Minimum optical phonon frequency and static permittivity of crystals of three elements

The table lists the minimum optical phonon frequency and static permittivity of 6 crystals of three elements, calculated with PBEsol in VASP 6.6.1.

```json
[
  {"crystal": "NaBH4 (F-43m)", "min. optical phonon at Γ (cm⁻¹)": 155, "static relative permittivity": 7.6},
  {"crystal": "BeSiN2 (Pna2_1)", "min. optical phonon at Γ (cm⁻¹)": 287, "static relative permittivity": 8.7},
  {"crystal": "MgSnO3 (R32)", "min. optical phonon at Γ (cm⁻¹)": 194, "static relative permittivity": 10.6},
  {"crystal": "LuGaO3 (P3m1)", "min. optical phonon at Γ (cm⁻¹)": 88, "static relative permittivity": 13.6},
  {"crystal": "Hf3SnO8 (P-43m)", "min. optical phonon at Γ (cm⁻¹)": 115, "static relative permittivity": 33.6},
  {"crystal": "ZnSiN2 (R-3m)", "min. optical phonon at Γ (cm⁻¹)": 96, "static relative permittivity": 42.1}
]
```

BeSiN2 and LuGaO3 mark the two ends of the range in minimum optical phonon frequency, with 287 cm⁻¹ and 88 cm⁻¹. Static permittivity and minimum optical phonon frequency mostly change in opposite directions, with higher static permittivities going along with lower minimum optical phonon frequencies. The trend does not always hold. BeSiN2 has a higher static permittivity than NaBH4 (8.7 against 7.6), yet its minimum optical phonon frequency is higher: 287 cm⁻¹ compared with 155 cm⁻¹.